# Films with (100) faces: band gap and ionisation energy

Calculations with WC in SIESTA give the band gap and ionisation energy of the 11 films with (100) faces listed in the table below. Before these calculations were made, the structures were relaxed with PBEsol, a different method.

```
crystal             crystal structure    film  band gap (eV)  ionisation energy (eV)
SnPb2TeSe2(100)                  Immm   4.3 Å            0.6                    4.07
PdSeS(100)                     Pca2_1   5.8 Å            0.7                    5.45
BiSbSe3(100)                     Pnma  17.4 Å            1.0                    5.27
BaCa2As2(100)                  Cmc2_1   4.6 Å            1.2                    2.64
Ga2InN3(100)                   Cmc2_1   5.0 Å            1.2                    5.89
Cd3Te2Se(100)                    Imm2   9.0 Å            1.6                    5.46
AlInO3(100)                      C2/m  12.6 Å            2.5                    6.75
Na3LiAgBr2Cl3(100)               Imm2   7.9 Å            2.6                    5.30
LiSiNO(100)                    Pca2_1   7.8 Å            3.6                    6.06
Mg3Br4F2(100)                  I4/mmm  15.4 Å            3.6                    7.21
Al2O3(100)                       C2/m  22.9 Å            4.2                    6.90
```

As a broad tendency, the crystals with the higher ionisation energy are also those with the larger band gap, but the tendency admits exceptions. One departure from the rule is found in Ga2InN3(100), whose ionisation energy of 5.89 eV is higher than the 5.30 eV of Na3LiAgBr2Cl3(100), while its band gap of 1.2 eV is smaller than the 2.6 eV of Na3LiAgBr2Cl3(100).

PdSeS(100) and BaCa2As2(100) also do not follow the tendency. With 5.45 eV, the ionisation energy of PdSeS(100) is higher than the 2.64 eV of BaCa2As2(100), while the band gap of PdSeS(100), 0.7 eV, is smaller than that of BaCa2As2(100), 1.2 eV. Of all the crystals in the table, Mg3Br4F2(100) has the highest ionisation energy, 7.21 eV, and BaCa2As2(100) the lowest, 2.64 eV. Taking the 3 crystals that contain oxygen on their own, we find a mean ionisation energy of 6.57 eV. For the remaining crystals the mean is 5.16 eV. For BiSbSe3(100) the ionisation energy is 5.27 eV, for Na3LiAgBr2Cl3(100) it is 5.30 eV, hardly different. The band gap of the two, 1.0 eV and 2.6 eV, differs clearly.